## The density of states near the Fermi level, substitution energy and change in volume per atom of point defects in crystals that contain gallium

Here are 6 point defects in crystals that contain gallium, each with its density of states near the Fermi level, substitution energy and change in volume per atom as calculated by PBE. The calculations were run in VASP 6.6.1.

| crystal | crystal structure | defect | DOS within 0.4 eV of the Fermi level (states/eV per atom) | substitution energy (eV) | change in volume (%) |
|---|---|---|---|---|---|
| La3GaBr3 | Pm-3m | S-doped, cell of 28 atoms | 0.3 | −0.8 | −0.7 |
| Ga2InSb2As | P3m1 | Se-doped, cell of 24 atoms | 0.1 | −0.7 | −0.6 |
| Nb3Ga | Pm-3n | Si-doped, cell of 32 atoms | 1.2 | −0.7 | −0.4 |
| GaRu3 | P6_3/mmc | Al-doped, cell of 24 atoms | 1.3 | −0.7 | −0.1 |
| TiAlGa | I-4m2 | Zn-doped, cell of 24 atoms | 0.4 | 0.2 | −0.3 |
| GaAlAs2 | P4/mmm | Zn-doped, cell of 32 atoms | 0.5 | 0.5 | 0.0 |

The highest substitution energy belongs to Zn-doped GaAlAs2 (0.5 eV), while S-doped La3GaBr3 has the lowest (−0.8 eV). Crystals with a higher substitution energy tend to have a larger change in volume per atom as well. One exception is Zn-doped TiAlGa. Its substitution energy of 0.2 eV is higher than the −0.7 eV of Al-doped GaRu3, but its change in volume per atom, at −0.3 %, is smaller than that of Al-doped GaRu3, at −0.1 %.

These defects carry no charge, and their energies are calculated for atoms exchanged with the pure elements.